The table below lists maximum zone-centre phonon frequency without LO shift, minimum optical phonon frequency and lattice parameter a for 10 crystals with the wurtzite structure, all calculated with PET-MAD-S 1.6 in UPET 0.3.1.

```
crystal  max. phonon at Γ, no LO shift (cm⁻¹)  min. optical phonon at Γ (cm⁻¹)   a (Å)
GaAs                                   260.38                             63.0  3.9958
LiI                                    310.11                             31.1  4.5273
MgS                                    338.66                             88.8  4.0273
LiF                                    519.68                            152.4  3.1009
ZnO                                    545.19                             91.5  3.2330
InN                                    569.04                             87.2  3.5460
VN                                     584.49                            146.6  3.0277
GaN                                    681.79                            142.1  3.1824
TaN                                    703.60                            112.0  3.1252
WN                                     706.63                             85.7  2.9543
```

Roughly speaking, maximum zone-centre phonon frequency without LO shift runs against lattice parameter a: a larger lattice parameter a mostly goes with a lower maximum zone-centre phonon frequency without LO shift. Compare InN with LiF: lattice parameter a is 3.5460 Å and 3.1009 Å, maximum zone-centre phonon frequency without LO shift is 569.04 cm⁻¹ and 519.68 cm⁻¹. So InN has the larger lattice parameter a but the higher maximum zone-centre phonon frequency without LO shift.